# Calculated change in volume per atom and distance to the site's neighbours: point defects in crystals that contain selenium

The table lists change in volume per atom and distance to the site's neighbours for 16 point defects in crystals that contain selenium. All values were calculated with PET-OMAD-S in UPET.

```
crystal	crystal structure	defect	change in volume (%)	mean distance to neighbours (Å)
Mg2Cd2Te3Se	Cm	25% In	1.62	2.820
Bi2SeO2	I4/mmm	25% In	4.07	2.222
Cd6Se5S	Cm	Te-doped, cell of 36 atoms	1.11	2.774
Pb2SeS	R-3m	In-doped, cell of 28 atoms	-1.32	2.809
Pb4SeS3	R-3m	6.25% Au	-1.14	2.875
YSe	rock salt	12.5% P	-0.66	2.722
Cd2SeS	P3m1	6.25% Ga	-0.61	2.417
ZnSnTeSe	R3m	Ga-doped, cell of 28 atoms	-1.54	2.923
Pb3SeS2	Cmmm	8.33% In	-1.31	2.866
MgHgTeSe	Pmm2	12.5% P	-2.24	2.454
TiSe	NiAs type	S-doped, cell of 36 atoms	-0.66	2.473
In2Cu2SeS3	C2	25% Hg	-0.23	2.557
Pb2TeSe	R-3m	I-doped, cell of 28 atoms	1.89	3.344
Zn2TeSe	P3m1	12.5% Al	1.54	2.572
Ni3Se4	C2/m	Br-doped, cell of 28 atoms	0.96	2.529
Sb4Te5Se	P1	Cl-doped, cell of 40 atoms	0.32	2.943
```

In this table the distance to the site's neighbours and the change in volume per atom show no clear relation. At 4.07 %, Bi2SeO2 with 25% In has the largest change in volume per atom in the table. At the other end stands MgHgTeSe with 12.5% P, with -2.24 %. Compare Mg2Cd2Te3Se with 25% In and In-doped Pb2SeS. Their distance to the site's neighbours is almost equal: 2.820 Å and 2.809 Å. Their change in volume per atom is not: 1.62 % and -1.32 %.